### Calculated density and volume per atom of crystals that contain tungsten

For 10 crystals that contain tungsten, the density and volume per atom were calculated with PBEsol in VASP and are given in the table.

| crystal | structure | density (g/cm³) | volume per atom (Å³) |
|---|---|---|---|
| TaW2Mo | C2/c | 16.71 | 16.02 |
| WN | NiAs type | 16.48 | 9.97 |
| TaW2N3 | I4/mmm | 15.54 | 10.52 |
| YTaW4 | F-43m | 15.31 | 18.17 |
| TaWC2 | P-3m1 | 14.77 | 10.93 |
| TiW2N3 | I4/mmm | 12.86 | 9.85 |
| VW3O8 | C2/m | 9.47 | 10.68 |
| V3WSi2 | Fmm2 | 8.17 | 13.31 |
| CrW3O12 | P4/mmm | 6.20 | 13.32 |
| WMoO6 | Pmma | 5.59 | 13.94 |

The density ranges from 5.59 g/cm³ for WMoO6 to 16.71 g/cm³ for TaW2Mo. No clear trend links the density to the volume per atom here. The density equals the mean atomic mass divided by the volume per atom. With the mass in u and the volume in Å³, multiplying by 1.6605 gives the density in g/cm³. For the 3 crystals that contain oxygen, the mean density is 7.09 g/cm³, against 14.26 g/cm³ for the rest. TaW2N3 and YTaW4 have nearly the same density (15.54 g/cm³ and 15.31 g/cm³) but clearly different volumes per atom (10.52 Å³ and 18.17 Å³).